# A comparison of Poisson's ratio, density of states near the Fermi level and transverse speed of sound across crystals that contain carbon

Listed below are 6 crystals that contain carbon, each with its Poisson's ratio, density of states near the Fermi level and transverse speed of sound, all calculated with PBEsol as implemented in GPAW.

| crystal | structure | Poisson's ratio | DOS within 0.2 eV of the Fermi level (states/eV per atom) | transverse speed of sound (km/s) |
|---|---|---|---|---|
| Lu3TlC | Pm-3m | 0.171 | 0.11 | 2.608 |
| Nb3VC4 | Pm-3m | 0.216 | 0.45 | 5.470 |
| Ge2PbC3 | P3m1 | 0.217 | 0.17 | 3.674 |
| TiNbCN | P4/mmm | 0.234 | 0.37 | 5.431 |
| TaWC2 | P4/mmm | 0.253 | 0.39 | 3.784 |
| TiMo2SiC4 | P3m1 | 0.372 | 0.24 | 3.270 |

Nb3VC4 stands at the upper end of the range, with a density of states near the Fermi level of 0.45 states/eV per atom, and Lu3TlC at the lower end, with 0.11 states/eV per atom. As a rule, though with some exceptions, the crystals with a higher density of states near the Fermi level are also those with a higher transverse speed of sound. TaWC2 departs from this trend. Its density of states near the Fermi level is higher than that of TiNbCN (0.39 states/eV per atom against 0.37 states/eV per atom), yet its transverse speed of sound is lower (3.784 km/s against 5.431 km/s).